For this part of the report we calculated the volume per atom, formation energy and density of 10 crystals that contain tantalum using MACE-MPA-0 in MACE, and the results are collected in the table. Unlike the other columns, the mean atomic mass is taken from the formula and not from the calculations.

| crystal | structure | volume per atom (Å³) | formation energy (eV/atom) | mean atomic mass (u) | density (g/cm³) |
|---|---|---|---|---|---|
| TaVS5 | I4mm | 32.46 | -0.43 | 56.03 | 2.87 |
| TaNb5N10 | Cm | 13.16 | -0.87 | 49.10 | 6.19 |
| ScZr2TaO8 | I-4 | 11.50 | -3.38 | 44.70 | 6.45 |
| RbTaO3 | Amm2 | 13.75 | -2.72 | 62.88 | 7.59 |
| TaInSe2 | P-6m2 | 24.20 | -0.66 | 113.43 | 7.78 |
| TaMoB2 | R-3m | 11.66 | -0.47 | 74.63 | 10.62 |
| TaNbCo4 | R-3m | 12.77 | -0.19 | 84.93 | 11.05 |
| TaZn2 | Cmmm | 15.52 | -0.01 | 103.90 | 11.12 |
| Ta4SiC3 | Pm-3m | 12.38 | -0.19 | 98.49 | 13.21 |
| Ta2Co | I4/mcm | 15.62 | -0.26 | 140.28 | 14.91 |

TaZn2 comes out with the highest formation energy in the table, -0.01 eV/atom, while ScZr2TaO8 has the lowest, -3.38 eV/atom. Crystals with a higher density mostly also have a higher formation energy. RbTaO3 and TaVS5 depart from this pattern. The density is higher for RbTaO3 (7.59 g/cm³) than for TaVS5 (2.87 g/cm³), yet the formation energy of RbTaO3, at -2.72 eV/atom, is lower than the -0.43 eV/atom found for TaVS5. The same thing happens with Ta2Co and TaZn2. Even though Ta2Co has the higher density, at 14.91 g/cm³ versus 11.12 g/cm³, its formation energy is lower: -0.26 eV/atom for Ta2Co and -0.01 eV/atom for TaZn2.